## Computed band gap and Debye temperature of crystals that contain aluminium

The following table holds the band gap and Debye temperature of 6 crystals that contain aluminium. All values come from calculations with LDA in Quantum ESPRESSO 7.5.

```
crystal            band gap (eV)  elastic Debye temperature (K)
YScAlN3 (P3m1)              0.17                          749.8
AlBP2 (P-4m2)               0.48                          712.1
NbAlO4 (C2/c)               2.64                          709.2
LiAl2Ru (Heusler)           0.00                          508.9
Al2CoCu (Heusler)           0.00                          502.3
TiAlCu2 (Heusler)           0.00                          457.5
```

The Debye temperature barely separates AlBP2 (712.1 K) from NbAlO4 (709.2 K), while the band gap does: 0.48 eV against 2.64 eV. The Debye temperature and the band gap tend to move together: where the Debye temperature is higher, the band gap is usually larger too. YScAlN3 departs from this tendency. Its Debye temperature is higher than that of NbAlO4 (749.8 K against 709.2 K), but its band gap is smaller (0.17 eV against 2.64 eV).